# Calculated volume per atom, minimum optical phonon frequency and maximum zone-centre phonon frequency without LO shift of crystals of two elements

The volume per atom, minimum optical phonon frequency and maximum zone-centre phonon frequency without LO shift of 14 crystals of two elements have been calculated with GFN1-xTB, using tblite. The results are collected in the following table.

```
crystal,volume per atom (Å³),min. optical phonon at Γ (cm⁻¹),"max. phonon at Γ, no LO shift (cm⁻¹)"
WS2 (P6_3/mmc),17.078,24,450
Si7Ge5 (P3m1),22.906,40,425
SiGe5 (P-62m),23.897,53,371
BN (Fmm2),9.285,635,1255
SiC2 (P3m1),9.434,215,1077
GeSn (R-3m),28.648,40,269
Si3Sn (P2_1/m),23.760,-49,479
Ge3C (P-6m2),18.866,44,777
Ti2O (CdI2 type),12.526,157,345
Si3Sn (R3m),24.122,58,458
GeSn9 (R3m),33.122,23,226
Si3Ge7 (R3m),23.613,43,377
Si3Ge (P-4m2),22.553,102,436
Ge7Sn (P-43m),25.175,52,230
```

For GeSn9 a volume per atom of 33.122 Å³ was obtained, the largest in the set, and for BN one of 9.285 Å³, the smallest. Crystals with a larger volume per atom tend to have a lower maximum zone-centre phonon frequency without LO shift. One exception is given by Si3Sn (P2_1/m), whose volume per atom (23.760 Å³) is larger than that of Ti2O (12.526 Å³) while its maximum zone-centre phonon frequency without LO shift (479 cm⁻¹) is higher than that of Ti2O (345 cm⁻¹). Among the crystals, 5 contain tin. Their mean volume per atom is 26.965 Å³, against 17.795 Å³ for the remainder.

Imaginary phonon frequencies are reported as negative values in the table below. Any structure for which such a value is found is not stable in the given form.